Table of density of states near the Fermi level and work function for films that contain lithium

All values in the table come from r2SCAN calculations in GPAW, and they cover the density of states near the Fermi level and work function of 13 films that contain lithium.

```
crystal,crystal structure,film,DOS within 0.2 eV of the Fermi level (states/eV per atom),work function (eV)
LiCoAs(001),P4/nmm,18.2 Å,0.68,2.9
LiLu2Pt(110),Heusler,9.6 Å,0.90,3.3
LiAg(110),CsCl type,11.1 Å,0.29,3.4
LiHg(110),CsCl type,9.2 Å,0.36,3.5
LiIn(110),CsCl type,18.9 Å,0.31,3.6
Li2InNi(110),F-43m,4.3 Å,0.44,3.6
LiBi(110),P4/mmm,14.2 Å,0.40,3.8
LiZn3(0001),P6_3/mmc,4.3 Å,0.36,3.9
LiPd2Ge(110),Heusler,6.4 Å,0.42,4.0
LiRh2As(110),Heusler,8.3 Å,0.52,4.0
LiPd2Sn(110),Heusler,8.9 Å,0.38,4.3
LiGa2Ir(110),Heusler,6.4 Å,0.41,4.4
LiMoC2(11-20),R-3m,4.6 Å,0.48,4.8
```

The highest density of states near the Fermi level belongs to LiLu2Pt(110) (0.90 states/eV per atom), while LiAg(110) has the lowest (0.29 states/eV per atom). Between the density of states near the Fermi level and the work function there is no clear connection in these results.